**Table: electron affinity, surface energy and minimum direct gap of films with (001) faces**

This table collects calculated electron affinity, surface energy and minimum direct gap for 11 films with (001) faces. The calculations used PBEsol and were carried out in VASP 6.6.1.

```
crystal         crystal structure    film  electron affinity (eV)  surface energy (J/m²)  minimum direct gap (eV)
CsSrBr3(001)                 Pnma   4.0 Å                   2.227                   0.22                    3.849
CaI2(001)                    Pnnm  13.7 Å                   2.513                   0.28                    3.576
CaMgO4(001)                P2_1/c  10.3 Å                   1.506                   0.67                    3.199
LiInO2(001)              I4_1/amd   9.3 Å                   4.203                   0.88                    1.666
Sc2GaN3(001)               I4/mmm  19.7 Å                   3.317                   1.08                    0.188
CdSnO3(001)                  Pnma   8.2 Å                   5.894                   1.20                    0.772
LaGaO3(001)                  Pnma  11.0 Å                   3.606                   1.25                    2.615
NaScSi2O6(001)               C2/c  10.3 Å                   3.279                   1.31                    2.397
Y2O3(001)                 P-42_1c   8.8 Å                   1.656                   1.31                    2.591
HfO2(001)                  rutile   9.6 Å                   2.068                   1.89                    4.014
SiO2(001)                P4_12_12  10.6 Å                   4.392                   2.06                    3.713
```

Sorting by electron affinity does not produce any recognizable order in the surface energy.